**Crystals that contain carbon and their elastic constant C33 and elastic constant C13**

We calculated elastic constant C33 and elastic constant C13 for 8 crystals that contain carbon with SevenNet-l3i5, using SevenNet, and put the results in the table below. The mean atomic mass follows directly from the chemical formula, so no calculation was needed for it.

| crystal | structure | C33 (GPa) | C13 (GPa) | mean atomic mass (u) |
|---|---|---|---|---|
| GePb2C | P-4m2 | 66 | 38.15 | 125 |
| TaCrC2 | R-3m | 428 | 216.73 | 64 |
| TaVC2 | P4/mmm | 691 | 161.30 | 64 |
| Ta2C | CdI2 type | 452 | 198.64 | 125 |
| Hf2Cr3CN4 | R-3m | 428 | 200.32 | 58 |
| Si7Ge4PbC4 | P3m1 | 129 | 69.74 | 46 |
| ZrNbC | P3m1 | 246 | 90.09 | 65 |
| Zn2Ge2C3 | R3m | 205 | 49.82 | 45 |

In most cases, a crystal with a higher elastic constant C13 also has a higher elastic constant C33. It doesn't hold for TaCrC2 compared with TaVC2. Its elastic constant C13 is higher (216.73 GPa against 161.30 GPa), yet its elastic constant C33, at 428 GPa, is lower than that of TaVC2, at 691 GPa. The 3 crystals that contain germanium have a mean elastic constant C13 of 52.57 GPa, the rest 173.42 GPa.